# Lattice parameter a and density across a set of crystals of space group P1 that contain oxygen

For this report, 10 crystals of space group P1 that contain oxygen were studied. Their lattice parameter a and density, as calculated with PET-OMat-S in UPET, are shown in the table. It should be said that the mean atomic mass is taken from the formula and not from the calculations.

| crystal | mean atomic mass (u) | a (Å) | density (g/cm³) |
|---|---|---|---|
| SnO2 | 50.24 | 5.81 | 3.021 |
| K2Li8NbVO10 | 19.89 | 5.71 | 2.983 |
| Li2Al2SiGe3O12 | 25.29 | 5.44 | 3.894 |
| MgW2P2O10 | 40.93 | 5.37 | 5.169 |
| HfTiSi2O8 | 34.21 | 5.32 | 2.886 |
| GeO2 | 34.88 | 5.22 | 2.878 |
| ZrHf2TiO8 | 52.01 | 5.09 | 7.518 |
| Ta3NbN4O4 | 62.98 | 5.02 | 9.564 |
| SiO2 | 20.03 | 4.96 | 1.900 |
| Ti2TaVO8 | 37.97 | 4.71 | 5.633 |

The lattice parameter a and the mean atomic mass do not seem to be related in any clear way for these crystals. For SiO2 4.96 Å, GeO2 5.22 Å, SnO2 5.81 Å, where only one element is replaced by the next one down its group, the lattice parameter a goes up with each step.